## Computed values of maximum zone-centre phonon frequency without LO shift and lattice parameter a for crystals of space group P6_3mc that contain carbon

Calculations with PET-OMat-S in UPET give the maximum zone-centre phonon frequency without LO shift and lattice parameter a listed below for 9 crystals of space group P6_3mc that contain carbon.

| crystal | max. phonon at Γ, no LO shift (cm⁻¹) | a (Å) |
|---|---|---|
| TaAlMoC | 633.32 | 3.09 |
| TiVWC | 664.41 | 2.96 |
| TiAlWC | 670.04 | 3.01 |
| HfTiC2 | 695.44 | 3.67 |
| NbGaC2 | 762.48 | 3.49 |
| TaGaC2 | 777.06 | 3.48 |
| TiSiC2 | 779.58 | 3.23 |
| VGaC2 | 837.80 | 3.35 |
| SiC3 | 1110.67 | 2.83 |

Among these crystals, the maximum zone-centre phonon frequency without LO shift of SiC3 is the highest, at 1110.67 cm⁻¹. That of TaAlMoC is the lowest, at 633.32 cm⁻¹. No clear connection between the lattice parameter a and the maximum zone-centre phonon frequency without LO shift can be seen among these crystals. The series VGaC2 837.80 cm⁻¹, NbGaC2 762.48 cm⁻¹, TaGaC2 777.06 cm⁻¹ exchanges one element for the next member of its group, but the maximum zone-centre phonon frequency without LO shift does not change monotonically along it.